Volume per atom and density in a set of crystals that contain antimony

The values in the following table are volume per atom and density for 9 crystals that contain antimony, all computed with PBEsol in VASP.

| crystal | structure | volume per atom (Å³) | density (g/cm³) |
|---|---|---|---|
| Al2In2Sb3As | Cmm2 | 30.133 | 4.986 |
| Al2CdSnSb4 | Cm | 31.677 | 5.059 |
| In3CuSb2Se2 | P-4m2 | 29.109 | 5.772 |
| In3CuSb2Te2 | P-4m2 | 32.142 | 5.856 |
| GaGeSbTe4 | I-4m2 | 28.494 | 6.448 |
| In2Sb2Te5Se | Cm | 29.765 | 6.640 |
| Bi3Sb | Fm-3m | 29.059 | 10.696 |
| Ag6Au5Sb3 | P3m1 | 18.840 | 12.575 |
| GaAu4Sb | R3 | 19.027 | 14.245 |

The volume per atom is largest for In3CuSb2Te2, with 32.142 Å³, and smallest for Ag6Au5Sb3, with 18.840 Å³. Broadly, a larger volume per atom comes with a lower density in this table, although the pattern is not strict. For In3CuSb2Te2 and Al2In2Sb3As the order is different: In3CuSb2Te2 has the larger volume per atom (32.142 Å³ versus 30.133 Å³), while its density (5.856 g/cm³) is higher than that of Al2In2Sb3As (4.986 g/cm³). Density is mean atomic mass divided by volume per atom. For In3CuSb2Te2 the volume per atom is larger than for Al2In2Sb3As, but the mean atomic mass is 113.3 u compared with 90.5 u. The heavier atoms are therefore what makes In3CuSb2Te2 the denser crystal. The mean volume per atom is 30.287 Å³ for the 4 crystals that contain indium and 25.419 Å³ for the rest. In3CuSb2Se2 and Bi3Sb are almost equal in volume per atom, at 29.109 Å³ and 29.059 Å³, but clearly apart in density, at 5.772 g/cm³ and 10.696 g/cm³.